With VASP 6.6.1, the effective hole mass and band gap were computed at the r2SCAN+rVV10 level for 6 crystals of space group I-4m2 that contain oxygen, which are collected in the following table. Prior to these calculations, all structures were relaxed with PBEsol. The mean atomic mass is not a calculated result but follows directly from the chemical formula.

| crystal | hole mass (mₑ) | band gap (eV) | mean atomic mass (u) |
|---|---|---|---|
| HfGeO4 | 3.8 | 3.5 | 53 |
| HfTiO4 | 2.5 | 2.6 | 48 |
| ZrHfGe2O8 | 2.3 | 5.0 | 45 |
| ScNbO4 | 1.8 | 2.5 | 34 |
| NbGaO4 | 1.2 | 2.2 | 38 |
| ZrSO | 0.8 | 0.6 | 46 |

For most crystals in the table, a larger effective hole mass is accompanied by a larger band gap. One deviation is found for HfGeO4 and ZrHfGe2O8. The effective hole mass is 3.8 mₑ for HfGeO4 and 2.3 mₑ for ZrHfGe2O8, while the band gap is 3.5 eV and 5.0 eV, so the band gap of HfGeO4 is smaller despite its larger effective hole mass.